### Lattice parameter c, density and band gap of crystals of space group Cmcm that contain gold

The table below lists the lattice parameter c, density and band gap of 6 crystals of space group Cmcm that contain gold, all calculated with PBEsol in SIESTA.

| crystal | c (Å) | density (g/cm³) | band gap (eV) |
|---|---|---|---|
| AgAu2Sn | 4.9427 | 13.66 | 0.000 |
| LaAu | 4.6862 | 10.65 | 0.000 |
| AgAuO2 | 5.9953 | 9.66 | 0.000 |
| NaAuO2 | 5.9279 | 7.05 | 0.791 |
| RbAuO2 | 6.0664 | 6.07 | 1.338 |
| KAuO2 | 6.0378 | 5.80 | 1.275 |

Crystals with a larger band gap mostly have a lower density. One exception: RbAuO2 has a larger band gap than KAuO2 (1.338 eV against 1.275 eV), while its density is higher (6.07 g/cm³ against 5.80 g/cm³).